We calculated the band gaps of 8 crystals of two elements. The calculations used PBE and were run in Quantum ESPRESSO 7.5. Relaxation of the structures was done earlier, with r2SCAN. The formula alone gives the mean atomic mass. No calculation was needed for it.

| crystal | band gap (eV) | mean atomic mass (u) |
|---|---|---|
| WO2 (P2_1/c) | 0.0 | 71.9 |
| Pd4Se (P-42_1c) | 0.0 | 100.9 |
| V3Au (Pm-3n) | 0.0 | 87.4 |
| In2O3 (R-3) | 1.2 | 55.5 |
| Ge3N4 (P6_3/m) | 2.2 | 39.1 |
| Nb2O5 (C2/m) | 2.3 | 38.0 |
| Si3N4 (Fd-3m) | 3.4 | 20.0 |
| HfO2 (fluorite) | 4.0 | 70.2 |

Crystals with a higher mean atomic mass mostly have a smaller band gap. An exception to the trend: HfO2 has a higher mean atomic mass than Ge3N4 (70.2 u against 39.1 u), but a larger band gap (4.0 eV against 2.2 eV).